### Survey of gap between filled and empty levels and outward shift of the neighbours across oxygen vacancies

Below are 10 oxygen vacancies. For each, the gap between filled and empty levels and outward shift of the neighbours were calculated with PBEsol, using GPAW.

| crystal | crystal structure | defect | gap between filled and empty levels (eV) | mean outward shift of neighbours (Å) |
|---|---|---|---|---|
| Zn4SiGeO8 | I-4 | O vacancy (next to 1 Si), cell of 27 atoms | 2.431 | −0.107 |
| ScNb2InO8 | P2 | O vacancy (next to 1 In, 1 Nb and 1 Sc), cell of 23 atoms | 1.895 | −0.151 |
| SiO2 | C222_1 | O vacancy (site 3 of 3), cell of 35 atoms | 5.370 | −0.303 |
| SiGeSnO6 | P1 | O vacancy (site 5 of 6), cell of 26 atoms | 2.918 | −0.239 |
| WMoO6 | P4mm | O vacancy (next to 1 Mo and 1 W), cell of 31 atoms | 0.000 | −0.044 |
| WO3 | P4/nmm | O vacancy (next to 1 W), cell of 31 atoms | 0.000 | 0.402 |
| Mg3ZnSiGeO8 | P3m1 | O vacancy (site 3 of 4), cell of 27 atoms | 2.313 | −0.149 |
| ZnAl4CdO8 | Cm | O vacancy (site 2 of 8), cell of 27 atoms | 0.674 | 0.257 |
| GeSn3O8 | Cmmm | O vacancy (site 2 of 3), cell of 23 atoms | 1.634 | −0.154 |
| Ge3SnO8 | Cmmm | O vacancy (site 2 of 3), cell of 23 atoms | 1.364 | −0.081 |

The 4 crystals that contain silicon have a mean gap between filled and empty levels of 3.258 eV. For the others, the mean is 0.928 eV. On the whole, the outward shift of the neighbours is smaller where the gap between filled and empty levels is larger. This is a tendency, not a law. Compare the O vacancy in Zn4SiGeO8 and the O vacancy in GeSn3O8. The gap between filled and empty levels of the O vacancy in Zn4SiGeO8 is larger, at 2.431 eV against 1.634 eV. Yet its outward shift of the neighbours is larger: −0.107 Å against −0.154 Å.